Table of maximum zone-centre phonon frequency without LO shift and volume per atom, crystals that contain magnesium

For 11 crystals that contain magnesium, the maximum zone-centre phonon frequency without LO shift and volume per atom were calculated with SevenNet-0 using SevenNet. The results are collected in the following table.

```
crystal,structure,"max. phonon at Γ, no LO shift (cm⁻¹)",volume per atom (Å³)
MgTa2O6,Cmmm,842.33,11.787
Mg2TiCrO6,P4/mmm,697.16,11.095
Mg2SiSnSb4,I-4,280.34,33.617
MgGeP2,I-42d,332.40,22.626
Mg2Zn5O7,Cm,549.61,12.383
Mg2Ag,I4/mmm,232.64,19.844
MgCo7O8,P3m1,499.04,12.235
MgAl2N2F2,F-43m,720.19,11.506
MgZnB4C4,P2/m,1082.70,9.381
MgZnF4,I4_1/amd,438.66,10.599
Mg4GeSnO8,P3m1,708.61,11.994
```

In most cases, a crystal with a larger volume per atom has a lower maximum zone-centre phonon frequency without LO shift. Comparing Mg4GeSnO8 with MgZnF4 gives a counterexample. The volume per atom is larger for Mg4GeSnO8 (11.994 Å³ against 10.599 Å³), while the maximum zone-centre phonon frequency without LO shift is higher (708.61 cm⁻¹ against 438.66 cm⁻¹). Of the crystals in the table, Mg2SiSnSb4 has the largest volume per atom (33.617 Å³) and MgZnB4C4 the smallest (9.381 Å³).